I used CP2K 2026.2 with PBE to calculate the mean nearest-neighbour distances of 8 crystals that contain nickel, and the table lists the results. The mean atomic mass follows directly from the formula and does not depend on the calculations.

```
crystal	structure	mean nearest-neighbour distance (Å)	mean atomic mass (u)
CdNi3C	Pm-3m	2.0928	60
FeNi2S4	spinel	2.1733	43
NiSi	Pnma	2.2856	43
Ni2PtSi2Ge	Pmm2	2.3427	74
Zn2Ni2AsP	P4mm	2.3873	59
Ni3Cu3Sn2	Pmm2	2.6231	76
NiAg	Cmmm	2.6558	83
NiMo3	Fm-3m	2.6768	87
```

As a tendency, the mean nearest-neighbour distance and the mean atomic mass rise together: the crystals whose mean nearest-neighbour distance is larger are mostly those whose mean atomic mass is higher. The tendency does not hold for NiSi and CdNi3C. The mean nearest-neighbour distance is 2.2856 Å for NiSi and 2.0928 Å for CdNi3C, so it is larger for NiSi, whereas the mean atomic mass of NiSi (43 u) is lower than that of CdNi3C (60 u). NiMo3 has the largest mean nearest-neighbour distance in the table, at 2.6768 Å, while CdNi3C has the smallest, at 2.0928 Å.